Change in volume per atom, maximum gap near the Fermi level, substitution energy and distance to the site's neighbours for a set of selenium-doped crystals

Listed: change in volume per atom, maximum gap near the Fermi level, substitution energy and distance to the site's neighbours of 15 selenium-doped crystals, computed with PBEsol in VASP.

```json
[
  {"crystal": "C", "crystal structure": "diamond", "defect": "Se-doped, cell of 54 atoms", "change in volume (%)": 4.334, "max. gap near the Fermi level (eV)": 3.157, "substitution energy (eV)": 13.8, "mean distance to neighbours (Å)": 1.84},
  {"crystal": "LiF", "crystal structure": "rock salt", "defect": "Se-doped, cell of 32 atoms", "change in volume (%)": 13.713, "max. gap near the Fermi level (eV)": 4.875, "substitution energy (eV)": 7.9, "mean distance to neighbours (Å)": 2.47},
  {"crystal": "SiC", "crystal structure": "P6_3mc", "defect": "Se-doped, cell of 32 atoms", "change in volume (%)": 2.347, "max. gap near the Fermi level (eV)": 0.760, "substitution energy (eV)": 6.0, "mean distance to neighbours (Å)": 2.07},
  {"crystal": "AlH6ClO4", "crystal structure": "C2/c", "defect": "Se-doped, cell of 48 atoms", "change in volume (%)": 1.206, "max. gap near the Fermi level (eV)": 3.617, "substitution energy (eV)": 3.3, "mean distance to neighbours (Å)": 2.27},
  {"crystal": "Al4SbAs2P", "crystal structure": "Pmm2", "defect": "Se-doped, cell of 32 atoms", "change in volume (%)": 0.545, "max. gap near the Fermi level (eV)": 0.505, "substitution energy (eV)": 0.6, "mean distance to neighbours (Å)": 2.56},
  {"crystal": "Al2InAsP2", "crystal structure": "P3m1", "defect": "Se-doped, cell of 24 atoms", "change in volume (%)": 0.938, "max. gap near the Fermi level (eV)": 1.071, "substitution energy (eV)": 0.4, "mean distance to neighbours (Å)": 2.63},
  {"crystal": "CuAgS", "crystal structure": "Pnma", "defect": "Se-doped, cell of 24 atoms", "change in volume (%)": 0.907, "max. gap near the Fermi level (eV)": 0.356, "substitution energy (eV)": 0.2, "mean distance to neighbours (Å)": 2.47},
  {"crystal": "BaS2", "crystal structure": "C2/c", "defect": "Se-doped, cell of 24 atoms", "change in volume (%)": 0.838, "max. gap near the Fermi level (eV)": 1.319, "substitution energy (eV)": 0.2, "mean distance to neighbours (Å)": 2.27},
  {"crystal": "MgZn5Te3S3", "crystal structure": "P3m1", "defect": "Se-doped, cell of 36 atoms", "change in volume (%)": 0.734, "max. gap near the Fermi level (eV)": 0.451, "substitution energy (eV)": 0.1, "mean distance to neighbours (Å)": 2.51},
  {"crystal": "NaNO2", "crystal structure": "Imm2", "defect": "Se-doped, cell of 32 atoms", "change in volume (%)": 2.816, "max. gap near the Fermi level (eV)": 0.995, "substitution energy (eV)": -0.2, "mean distance to neighbours (Å)": 1.70},
  {"crystal": "AlGaSbAs", "crystal structure": "R3m", "defect": "Se-doped, cell of 28 atoms", "change in volume (%)": -0.794, "max. gap near the Fermi level (eV)": 0.593, "substitution energy (eV)": -0.2, "mean distance to neighbours (Å)": 2.56},
  {"crystal": "Al2Ga2SbAs3", "crystal structure": "Pmm2", "defect": "Se-doped, cell of 32 atoms", "change in volume (%)": -0.430, "max. gap near the Fermi level (eV)": 0.575, "substitution energy (eV)": -0.3, "mean distance to neighbours (Å)": 2.57},
  {"crystal": "Al3Sb2As", "crystal structure": "P3m1", "defect": "Se-doped, cell of 36 atoms", "change in volume (%)": -0.872, "max. gap near the Fermi level (eV)": 0.437, "substitution energy (eV)": -0.3, "mean distance to neighbours (Å)": 2.56},
  {"crystal": "Al2SbAs", "crystal structure": "R3m", "defect": "Se-doped, cell of 28 atoms", "change in volume (%)": -1.814, "max. gap near the Fermi level (eV)": 0.763, "substitution energy (eV)": -0.5, "mean distance to neighbours (Å)": 2.55},
  {"crystal": "Zn3CdTeS3", "crystal structure": "P3m1", "defect": "Se-doped, cell of 32 atoms", "change in volume (%)": -1.493, "max. gap near the Fermi level (eV)": 0.393, "substitution energy (eV)": -0.8, "mean distance to neighbours (Å)": 2.44}
]
```

At 13.713 %, the change in volume per atom of Se-doped LiF is the largest in the table. The smallest is that of Se-doped Al2SbAs, at -1.814 %. A tendency is seen: as the substitution energy rises, the change in volume per atom mostly rises with it.

Against this trend, the change in volume per atom of Se-doped Al4SbAs2P (0.545 %) is smaller than that of Se-doped NaNO2 (2.816 %), even though the substitution energy of Se-doped Al4SbAs2P (0.6 eV) is higher than that of Se-doped NaNO2 (-0.2 eV). A mean change in volume per atom of -0.673 % is found for the 5 crystals that contain antimony, against 2.634 % for the rest.

The defects carry no charge. Atoms are exchanged with the pure elements in the energies given.